# Calculated ionisation energy, band gap and mean nearest-neighbour distance of films that contain silicon

The table below lists the ionisation energy, band gap and mean nearest-neighbour distance of 6 films that contain silicon, calculated with PBEsol in Quantum ESPRESSO.

\begin{tabular}{lrrrrr}
\hline
crystal & crystal structure & film & ionisation energy (eV) & band gap (eV) & mean nearest-neighbour distance (Å) \\
\hline
CaMgSi(001) & Pnma & 8.2 Å & 2.7 & 0.207 & 2.7509 \\
Si6SnC(11-20) & R3m & 3.7 Å & 4.7 & 0.184 & 2.1218 \\
MgSiN2(11-20) & R3m & 4.6 Å & 5.1 & 1.300 & 1.7611 \\
Si2As2O(010) & Cmc2\_1 & 6.3 Å & 5.1 & 1.032 & 1.9501 \\
Si5Se2O8(001) & – & 9 Å, Se at the surface & 6.5 & 2.376 & 1.6810 \\
ZrSiO4(100) & I-4m2 & 3.7 Å & 7.4 & 3.786 & 1.7637 \\
\hline
\end{tabular}

On the whole, the band gap follows the ionisation energy: where the ionisation energy is higher, the band gap is usually larger too. An exception is Si6SnC(11-20): its ionisation energy (4.7 eV) is higher than that of CaMgSi(001) (2.7 eV), yet its band gap (0.184 eV) is smaller than that of CaMgSi(001) (0.207 eV). Of the crystals listed, ZrSiO4(100) has the largest band gap, at 3.786 eV, while Si6SnC(11-20) has the smallest, at 0.184 eV.